**Density of states near the Fermi level and maximum atomic spin moment for a set of gallium-doped crystals**

For 6 gallium-doped crystals, the table gives the density of states near the Fermi level and maximum atomic spin moment. These are calculated values, obtained with r2SCAN in the unnamed plane-wave code. Structures were relaxed with PBE first, and the properties were then calculated on those fixed structures with a different method.

| crystal | crystal structure | defect | DOS within 0.4 eV of the Fermi level (states/eV per atom) | max. spin moment of an atom (μB) |
|---|---|---|---|---|
| MnAu2 | I4/mmm | Ga-doped, cell of 27 atoms | 0.28 | 4.18 |
| GeFe2O4 | spinel | Ga-doped, cell of 28 atoms | 0.34 | 3.53 |
| FeCoPd2 | Pmmm | Ga-doped, cell of 32 atoms | 0.64 | 3.36 |
| CrNiAs | P-62m | Ga-doped, cell of 27 atoms | 0.42 | 3.29 |
| Fe3CoNi2 | Pmmm | Ga-doped, cell of 36 atoms | 0.76 | 2.95 |
| CoNi3O4 | Cmmm | Ga-doped, cell of 32 atoms | 0.27 | 2.44 |

- Of all entries, Ga-doped MnAu2 has the largest maximum atomic spin moment (4.18 μB) and Ga-doped CoNi3O4 has the smallest maximum atomic spin moment (2.44 μB).
- There is no clear trend linking the maximum atomic spin moment to the density of states near the Fermi level in this set.
- For the 3 entries that contain nickel, the maximum atomic spin moment averages 2.89 μB. For all other entries the average is 3.69 μB.